The values in the table are the interlayer binding energy, layer spacing and band gap of 9 sheets that contain platinum, each calculated with PBE+D3(BJ) in GPAW 26.7.0.

| crystal | form | binding energy of the two layers (J/m²) | layer spacing (Å) | band gap (eV) |
|---|---|---|---|---|
| Pt2TeS | turned 180°, S over Pt | 0.837 | 6.591 | 0.00 |
| PtTe2 | parallel, Te over Te | 0.298 | 6.570 | 0.26 |
| NiPtSe2 | turned 180°, Se over Ni | 0.705 | 6.398 | 0.00 |
| PtSe2 | turned 180°, Se over Se | 0.280 | 6.240 | 0.85 |
| PtBrCl | turned 180°, Br over Br | 0.385 | 5.338 | 0.00 |
| PtTeSe | turned 180°, Te over Te | 0.587 | 5.322 | 0.00 |
| PtSeS | parallel, S over S | 0.564 | 4.858 | 0.34 |
| PtO2 | turned 180°, O over O | 0.272 | 4.858 | 1.55 |
| PtS2 | parallel, S over a deeper S | 0.521 | 4.788 | 0.75 |

Where the interlayer binding energy was higher, the band gap was usually smaller. Not every pair followed this tendency. PtSeS had the higher interlayer binding energy (0.564 J/m² against 0.385 J/m² for PtBrCl), yet its band gap was larger: 0.34 eV against 0.00 eV. Among the 3 crystals that contain tellurium, the band gap averaged 0.09 eV, against 0.58 eV among the rest.